### Calculated volume per atom and density for crystals of space group Pm-3m

The following table gives the volume per atom and density for 17 crystals of space group Pm-3m. These values come from PBEsol calculations carried out in the unnamed plane-wave code. The mean atomic mass follows from the formula alone and does not depend on the calculations.

```
crystal  volume per atom (Å³)  mean atomic mass (u)  density (g/cm³)
Be                       10.2                   9.0             1.47
B                         6.6                  10.8             2.71
BaB6                     10.9                  28.9             4.40
Na3HSe                   18.2                  29.8             2.72
Li3TeH                   14.3                  29.9             3.48
AlFe3B                   10.7                  41.1             6.35
Hf3SiO8                  10.1                  57.6             9.50
Fe3PtN                   10.9                  75.3            11.43
Rb                       94.1                  85.5             1.51
WC                       12.2                  97.9            13.31
Pd3PbC                   15.0                 107.7            11.89
Sb                       28.9                 121.8             7.00
Ba                       55.4                 137.3             4.12
Lu                       30.6                 175.0             9.50
Ta                       20.1                 180.9            14.94
Re                       16.6                 186.2            18.61
Bi                       33.5                 209.0            10.37
```

Where the mean atomic mass is higher, the volume per atom is usually larger too. The trend does not hold for Re and Rb. Although the mean atomic mass of Re is higher (186.2 u compared with 85.5 u), its volume per atom is smaller, at 16.6 Å³ against 94.1 Å³. Values of the volume per atom lie between 6.6 Å³, for B, and 94.1 Å³, for Rb.